## Survey of point defects in crystals that contain silicon: maximum shift of a host atom and outward shift of the neighbours

Below are 15 point defects in crystals that contain silicon with their maximum shift of a host atom and outward shift of the neighbours. Every value comes from a PBEsol calculation in VASP.

\begin{tabular}{lrrrr}
\hline
crystal & crystal structure & defect & max. shift of a host atom (Å) & mean outward shift of neighbours (Å) \\
\hline
Si5Sn & P3m1 & Sn vacancy (site 1 of 2), cell of 35 atoms & 0.795 & -0.74 \\
Si3As4 & P-43m & Si vacancy, cell of 27 atoms & 0.830 & -0.63 \\
Si5Ge & I-4m2 & Ge vacancy, cell of 29 atoms & 0.506 & -0.42 \\
Si & P6\_3/mmc & Si vacancy, cell of 47 atoms & 0.409 & -0.38 \\
Si5Ge2 & R3m & Si vacancy (site 1 of 10), cell of 41 atoms & 0.454 & -0.38 \\
Y2Si2O7 & C2/m & Si vacancy, cell of 32 atoms & 1.616 & -0.26 \\
Si2GeSnC2 & P3m1 & C-on-Ge antisite, cell of 24 atoms & 0.276 & -0.25 \\
Si2GeSn & R3m & Ge-on-Sn antisite, cell of 28 atoms & 0.140 & -0.14 \\
BeFeNiSi & F-43m & Fe vacancy, cell of 31 atoms & 0.072 & -0.06 \\
W2MoSi6 & C222 & Si vacancy (next to 1 Mo, 5 Si and 4 W), cell of 35 atoms & 0.185 & -0.06 \\
Ti2TaNbSi4 & Pmmm & Ta vacancy, cell of 31 atoms & 0.128 & -0.05 \\
Si3Ge2 & Imm2 & Si-on-Ge antisite (next to 4 Ge), cell of 30 atoms & 0.042 & -0.04 \\
ScCuSi & P-62m & Cu-on-Sc antisite, cell of 27 atoms & 0.205 & -0.04 \\
BeSiN2 & Pna2\_1 & N vacancy (site 2 of 2), cell of 31 atoms & 0.190 & 0.04 \\
ZrTiPd2Si4 & Pm & Zr-on-Pd antisite (7-fold site), cell of 32 atoms & 0.127 & 0.10 \\
\hline
\end{tabular}

The largest outward shift of the neighbours belongs to the Zr-on-Pd antisite in ZrTiPd2Si4 (0.10 Å), the smallest outward shift of the neighbours to the Sn vacancy in Si5Sn (−0.74 Å). The outward shift of the neighbours and the maximum shift of a host atom tend to move in opposite directions: a larger outward shift of the neighbours usually comes with a smaller maximum shift of a host atom. The tendency does not hold for the N vacancy in BeSiN2 and the Fe vacancy in BeFeNiSi. The outward shift of the neighbours of the N vacancy in BeSiN2 is larger (0.04 Å against −0.06 Å), but its maximum shift of a host atom is larger (0.190 Å against 0.072 Å).